Crystals of space group Pm and their effective electron mass, volume per atom and formation energy

For 13 crystals of space group Pm, the table gives the effective electron mass, volume per atom and formation energy. The calculations used rev-vdW-DF2 as implemented in VASP. The mean atomic mass follows directly from the formula and was not calculated.

| crystal | electron mass (mₑ) | mean atomic mass (u) | volume per atom (Å³) | formation energy (eV/atom) |
|---|---|---|---|---|
| Cr3WO12 | 1.8 | 33.24 | 12.002 | -1.79 |
| MoSiAs2O8 | 1.7 | 33.49 | 14.638 | -1.80 |
| Mg2CdSnO4 | 0.6 | 42.97 | 12.927 | -1.94 |
| Mo4Te3Se4S | 0.6 | 92.88 | 22.011 | -0.54 |
| Pb8Te2Se3S3 | 0.4 | 140.37 | 29.923 | -0.52 |
| GePbSeS | 0.4 | 97.72 | 25.496 | -0.42 |
| Sb5As3Se12 | 0.3 | 89.06 | 26.387 | -0.19 |
| Ge4Sn4Te2Se5S | 0.3 | 90.47 | 26.328 | -0.30 |
| Ge8TeSe5S2 | 0.3 | 72.98 | 23.586 | -0.25 |
| Ge3SnS4 | 0.3 | 58.10 | 21.834 | -0.44 |
| Ge4Se3S | 0.2 | 69.94 | 22.949 | -0.28 |
| Ge7SnTe2Se5S | 0.2 | 81.83 | 24.889 | -0.23 |
| Pb4Te2SeS | 0.1 | 149.38 | 31.732 | -0.47 |

Of all entries, Sb5As3Se12 has the highest formation energy (-0.19 eV/atom). Mg2CdSnO4 has the lowest (-1.94 eV/atom). Crystals with a higher formation energy mostly have a smaller effective electron mass. Sb5As3Se12 and Pb4Te2SeS go against this tendency. The formation energy of Sb5As3Se12 is higher (-0.19 eV/atom against -0.47 eV/atom), yet its effective electron mass is larger (0.3 mₑ against 0.1 mₑ). The mean formation energy is -1.84 eV/atom over the 3 crystals that contain oxygen and -0.36 eV/atom over the remaining ones.